# Calculated density, lattice parameter a and formation energy for crystals of space group I-4m2 that contain iridium

I calculated the density, lattice parameter a and formation energy of 7 crystals of space group I-4m2 that contain iridium with PBEsol, using VASP, and the table lists the results. The mean atomic mass in the table is not a result of the calculations. It follows directly from the formula.

| crystal | density (g/cm³) | a (Å) | formation energy (eV/atom) | mean atomic mass (u) |
|---|---|---|---|---|
| CaMnIrP2 | 7.7 | 3.9590 | -0.89 | 69.8 |
| ZrVIrSi2 | 8.4 | 3.9291 | -0.73 | 78.1 |
| TiAl2Ir | 8.4 | 3.8862 | -0.66 | 73.5 |
| CoNi2Ir3Si3 | 11.2 | 3.8745 | -0.02 | 93.0 |
| TaAl2Ir | 11.7 | 3.8652 | -0.44 | 106.8 |
| NbAl2Ir | 9.3 | 3.8478 | -0.47 | 84.8 |
| Cu2AgIr | 13.2 | 3.7139 | 0.32 | 106.8 |

I find the largest lattice parameter a for CaMnIrP2 and the smallest for Cu2AgIr, at 3.9590 Å and 3.7139 Å respectively. Where one crystal has a higher density than another, its lattice parameter a is usually smaller. CoNi2Ir3Si3 has a higher density than NbAl2Ir (11.2 g/cm³ against 9.3 g/cm³), yet its lattice parameter a is larger: 3.8745 Å against 3.8478 Å.